**Computed density of states near the Fermi level and work function of selected films with (001) faces**

Below are the density of states near the Fermi level and work function of 12 films with (001) faces. The values are results of PBE calculations carried out with SIESTA. All structures used here had previously been relaxed with LDA.

| crystal | crystal structure | film | DOS within 0.2 eV of the Fermi level (states/eV per atom) | work function (eV) |
|---|---|---|---|---|
| HfC(001) | rock salt | 9.2 Å | 0.154 | 3.684 |
| CuSe2(001) | Pa-3 | 6.0 Å | 0.824 | 5.254 |
| ZrTiAg(001) | – | 12 Å, Zr at the surface | 1.034 | 3.372 |
| Au2W7(001) | – | 14 Å, Au at the surface | 0.691 | 4.810 |
| HfGe2(001) | Cmcm | 7.4 Å | 0.345 | 4.012 |
| Ti2Ag(001) | – | 12 Å, Ti at the surface | 1.514 | 3.320 |
| Co4Cu(001) | Immm | 6.1 Å | 0.943 | 4.007 |
| Ti3O5(001) | Cmcm | 9.7 Å | 0.461 | 2.924 |
| Ni3Sn4(001) | C2/m | 14.9 Å | 0.539 | 4.050 |
| CaGe(001) | Cmcm | 7.9 Å | 0.444 | 3.156 |
| W(001) | – | 14 Å, W at the surface | 0.701 | 3.558 |
| Ru(001) | fcc | 13.1 Å | 1.314 | 4.639 |

Comparing the density of states near the Fermi level with the work function for these crystals gives no clear relation. Au2W7(001) and W(001) differ little in density of states near the Fermi level (0.691 states/eV per atom against 0.701 states/eV per atom) but clearly in work function (4.810 eV against 3.558 eV). CuSe2(001) has the largest work function (5.254 eV) and Ti3O5(001) the smallest (2.924 eV). Of the crystals in the table, 3 contain titanium. Their mean work function is 3.205 eV, while that of the others is 4.130 eV.